All values in the table below are results of calculations with r2SCAN+rVV10 in VASP 6.6.1. They give the ionisation energy and electron affinity of 9 sheets that contain tellurium. The crystal structures had previously been relaxed with r2SCAN+D3(BJ).

```
crystal                    form  ionisation energy (eV)  electron affinity (eV)
ThTe3                  2 layers                    5.78                     4.9
HfTeS                  2 layers                    5.06                     4.9
CdMoTeO6               2 layers                    8.31                     4.9
HfTeSe                 5 layers                    4.93                     4.8
BiSbTeSe2  parallel, Se over Te                    5.64                     4.7
HgPbTe2            single layer                    5.44                     4.7
CrGeTe3            single layer                    5.16                     4.5
ThTe2I2                3 layers                    5.63                     4.4
BiSbTe2Se          single layer                    5.32                     4.4
```

The ionisation energy gives no reliable indication of the electron affinity in this set.